## Calculated band gap, density and mean nearest-neighbour distance of crystals that contain yttrium

For 7 crystals that contain yttrium we calculated the band gap, density and mean nearest-neighbour distance with PBEsol in VASP, and the results are in the table below. The mean atomic mass is not a calculated result. It follows directly from the formula.

| crystal | mean atomic mass (u) | band gap (eV) | density (g/cm³) | mean nearest-neighbour distance (Å) |
|---|---|---|---|---|
| YAl4InN6 (P3m1) | 33.0 | 1.519 | 4.42 | 1.9336 |
| YScInN3 (P3m1) | 48.5 | 1.105 | 6.35 | 2.3065 |
| Y2Ni2SiTe (R3m) | 75.1 | 0.343 | 6.47 | 2.5836 |
| YNiIr (Pma2) | 113.3 | 0.000 | 11.65 | 2.6759 |
| Na3YIn2S6 (C2/m) | 48.3 | 2.034 | 3.78 | 2.6967 |
| YScTe2 (R-3m) | 97.3 | 0.000 | 6.15 | 2.9435 |
| Y4As2Te3 (P-6m2) | 98.7 | 0.000 | 5.42 | 2.9671 |

On the whole, the band gap and the mean atomic mass move in opposite directions: a larger band gap tends to come with a lower mean atomic mass. The trend breaks for Na3YIn2S6 and YAl4InN6. Na3YIn2S6 has a band gap of 2.034 eV and YAl4InN6 one of 1.519 eV, yet the mean atomic mass is 48.3 u for Na3YIn2S6 and 33.0 u for YAl4InN6, so higher for Na3YIn2S6. Looking at the 3 crystals that contain indium, their band gap averages 1.553 eV. The other crystals average 0.086 eV.